The values in the table are computed ones: the maximum zone-centre phonon frequency without LO shift, minimum optical phonon frequency and band gap of 13 crystals of space group P-43m, from r2SCAN runs in VASP.

| crystal | max. phonon at Γ, no LO shift (cm⁻¹) | min. optical phonon at Γ (cm⁻¹) | band gap (eV) |
|---|---|---|---|
| SiC7 | 1250 | 543 | 2.940 |
| InB3N4 | 1016 | 278 | 3.865 |
| Si3C5 | 916 | 395 | 1.705 |
| Si5C3 | 688 | 264 | 0.000 |
| Au4SO | 537 | 41 | 1.361 |
| Ag4SO | 505 | 23 | 1.070 |
| Sn5C3 | 480 | 76 | 0.000 |
| Al4Sb3N | 475 | 79 | 0.000 |
| In4SbP3 | 300 | 58 | 0.339 |
| In4As3P | 297 | 56 | 0.305 |
| Cu4ICl3 | 222 | 44 | 1.023 |
| Cu3AsSe4 | 217 | 70 | 0.000 |
| In4BiSb3 | 169 | 34 | 0.000 |

Crystals with a larger band gap tend to have a higher maximum zone-centre phonon frequency without LO shift as well, though this is not a strict rule. An example that breaks the trend is Cu4ICl3, which has a larger band gap than Si5C3 (1.023 eV and 0.000 eV) but a maximum zone-centre phonon frequency without LO shift that is lower (222 cm⁻¹ and 688 cm⁻¹). For the 3 crystals that contain antimony, the band gap averages 0.113 eV, compared with 1.227 eV for all the others.